This table contains the change in volume per atom and substitution energy of 10 antimony-doped crystals that contain tellurium. All values were obtained from calculations with SevenNet-l3i5 in SevenNet.

```
crystal	crystal structure	defect	change in volume (%)	substitution energy (eV)
ZnCdTe2	R3m	Sb-doped, cell of 28 atoms	2.426	1.320
Cu2HgSiTe4	I-42m	Sb-doped, cell of 32 atoms	-0.073	0.550
Cd3TeS2	Cmc2_1	Sb-doped, cell of 36 atoms	0.241	1.238
CdPbTe2	R-3m	Sb-doped, cell of 28 atoms	-0.728	0.735
InAuTe2	R3m	Sb-doped, cell of 28 atoms	-0.355	0.283
ZnCd5Te5Se	P3m1	Sb-doped, cell of 36 atoms	0.038	1.031
Ge4Te3Se	Pm	Sb-doped, cell of 32 atoms	1.108	0.874
InPbTe2	R-3m	Sb-doped, cell of 28 atoms	1.022	0.485
NaAlTeS	Pmm2	Sb-doped, cell of 32 atoms	-0.751	0.757
Ga7Te10	R32	Sb-doped, cell of 34 atoms	1.325	0.082
```

Within this table, the substitution energy and the change in volume per atom show no clear relation to each other. The mean substitution energy is 1.081 eV for the 4 crystals that contain cadmium and 0.505 eV for those that do not. The defects considered are neutral. Their energies are given for atoms exchanged with the pure elements.